## Crystals of space group Cm that contain oxygen and their calculated Poisson's ratio and Debye temperature

The following table holds calculated values. It gives the Poisson's ratio and Debye temperature for 12 crystals of space group Cm that contain oxygen. The calculations used MACE-MPA-0 in MACE.

| crystal | Poisson's ratio | elastic Debye temperature (K) |
|---|---|---|
| Mg2ZrHf2TiO10 | 0.3042 | 464 |
| MgCu5O6 | 0.4362 | 268 |
| YAl2GaO6 | 0.3950 | 403 |
| ScZn2Al3O8 | 0.3235 | 626 |
| Mg2Al3InO8 | 0.3146 | 627 |
| Zn3CuO4 | 0.3858 | 344 |
| Lu2TiNbO7 | 0.3430 | 323 |
| Mg3CdO4 | 0.3398 | 442 |
| MgMnSO | 0.3903 | 337 |
| Al2SiGeO7 | 0.2890 | 692 |
| CuSn5O6 | 0.3440 | 168 |
| Ca2ZnCdO4 | 0.3616 | 328 |

The highest Debye temperature belongs to Al2SiGeO7. The lowest Debye temperature belongs to CuSn5O6. In most cases, the crystal with the higher Debye temperature has the lower Poisson's ratio. YAl2GaO6 and Lu2TiNbO7 go against this tendency. The Debye temperature of YAl2GaO6 is higher, at 403 K against 323 K. Yet its Poisson's ratio is higher, at 0.3950 against 0.3430. Consider the 4 crystals that contain aluminium. Their Debye temperature has a mean of 587 K. The other crystals have a mean Debye temperature of 334 K.